**Computed Poisson's ratio, minimum optical phonon frequency and shear modulus of crystals of two elements**

This entry records Poisson's ratio, minimum optical phonon frequency and shear modulus of 9 crystals of two elements. The values were calculated with PBEsol, using VASP 6.6.1.

| crystal | Poisson's ratio | min. optical phonon at Γ (cm⁻¹) | shear modulus (GPa) |
|---|---|---|---|
| Ni3Si (Cu3Au type) | 0.2879 | 209 | 118.21 |
| Hf2Ga (I4/mcm) | 0.2748 | 79 | 67.95 |
| Si7Ge (I-42m) | 0.2268 | 121 | 60.63 |
| Al5Co (P2/m) | 0.2708 | 109 | 60.17 |
| Al2Pd (antifluorite) | 0.3609 | 243 | 36.70 |
| CaSn (Cmcm) | 0.2577 | 53 | 24.14 |
| SiSe2 (P4_12_12) | 0.2009 | 38 | 16.50 |
| AlS (Pnnm) | 0.2763 | 72 | 15.83 |
| CsO (P6_3/mmc) | 0.4197 | 37 | 4.45 |

A tendency showed between shear modulus and minimum optical phonon frequency: the two mostly rose together. Hf2Ga and Al2Pd did not fit the tendency. Hf2Ga had the higher shear modulus, 67.95 GPa against 36.70 GPa, and still the lower minimum optical phonon frequency, 79 cm⁻¹ against 243 cm⁻¹. The shear modulus ranged from 4.45 GPa for CsO to 118.21 GPa for Ni3Si.